Here are density, effective hole mass, formation energy and mean nearest-neighbour distance for 6 crystals that contain lead. None of these are measured. They were calculated with PBE in GPAW.

| crystal | density (g/cm³) | hole mass (mₑ) | formation energy (eV/atom) | mean nearest-neighbour distance (Å) |
|---|---|---|---|---|
| ZrSn2PbO6 (P4/mmm) | 7.05 | 0.5 | -1.50 | 2.2585 |
| Na6PbO5 (I4mm) | 4.11 | 3.3 | -1.28 | 2.2644 |
| Zn5PbS6 (P3m1) | 4.54 | 0.6 | -0.71 | 2.3946 |
| MgPb2SeS2 (Imm2) | 6.40 | 0.3 | -0.77 | 2.7788 |
| CdPbSe2 (R-3m) | 7.47 | 0.4 | -0.52 | 2.9370 |
| Pb3TeSeS (Imm2) | 7.75 | 0.1 | -0.47 | 3.0440 |

The formation energy ranges from -1.50 eV/atom for ZrSn2PbO6 to -0.47 eV/atom for Pb3TeSeS. As a rule, a larger mean nearest-neighbour distance comes with a higher formation energy. The rule is not strict.

MgPb2SeS2 and Zn5PbS6 are one exception. The mean nearest-neighbour distance of MgPb2SeS2 is larger (2.7788 Å against 2.3946 Å). But its formation energy is lower (-0.77 eV/atom against -0.71 eV/atom). Split the table in two. The 3 crystals that contain selenium have a mean formation energy of -0.59 eV/atom. The rest have a mean of -1.16 eV/atom.